The table holds calculated minimum direct gaps. It covers 6 crystals that contain aluminium. The method is revPBE, and the program is ABINIT. Geometries were taken from a PBE+D3(BJ) relaxation done beforehand. The mean atomic mass is derived from the formula, not from the calculations.

| crystal | mean atomic mass (u) | minimum direct gap (eV) |
|---|---|---|
| Al2Tl2Se3S (P3m1) | 91.46 | 0.7 |
| AlHO2 (Pnma) | 15.00 | 6.0 |
| AlHO2 (Pnnm) | 15.00 | 6.3 |
| AlHO2 (Pmmn) | 15.00 | 5.3 |
| AlHO2 (Pmn2_1) | 15.00 | 6.1 |
| AlHO2 (Cmc2_1) | 15.00 | 5.7 |

Crystals with a higher mean atomic mass mostly have a smaller minimum direct gap. The minimum direct gap ranges from 0.7 eV for Al2Tl2Se3S to 6.3 eV for AlHO2 (Pnnm).